We calculated the density and volume per atom of 10 crystals that contain bismuth with PET-OMat-S, using UPET, and collect the results in the table below. The column for the mean atomic mass contains values derived from the chemical formulae, not from the calculations.

```
crystal             mean atomic mass (u)  density (g/cm³)  volume per atom (Å³)
Rb6BiAs (P4/mmm)                   99.59              3.8                  44.0
Ba4Zn2Bi2AsP (Cm)                 120.39              5.8                  34.7
Tl5BiSb4 (Cm)                     171.79              7.2                  39.9
La2BiN (P4/nmm)                   125.20              7.4                  28.0
Ca2ZrMnBi4 (P-4m2)                132.78              7.7                  28.6
MgZr2TiBi2 (Immm)                 112.10              8.1                  23.0
VAlBi (P3_112)                     95.63              8.5                  18.7
Bi2SO2 (Pnnm)                      96.40              8.7                  18.4
GaAu2Sn2Bi (P-4m2)                151.68              9.8                  25.6
Hf3Ru3BiAs2 (P3)                  133.06             12.4                  17.8
```

The highest density in the table belongs to Hf3Ru3BiAs2 (12.4 g/cm³) and the lowest density to Rb6BiAs (3.8 g/cm³). For the majority of entries, a crystal whose density is higher than that of another has a smaller volume per atom. This trend is not without exceptions. GaAu2Sn2Bi has a higher density than VAlBi (9.8 g/cm³ against 8.5 g/cm³), yet its volume per atom is larger (25.6 Å³ against 18.7 Å³). The higher density of GaAu2Sn2Bi despite its larger volume per atom follows from its heavier atoms: their mean mass is 151.68 u, against 95.63 u for VAlBi. As density equals the mean atomic mass divided by the volume per atom, the larger mass outweighs the larger volume.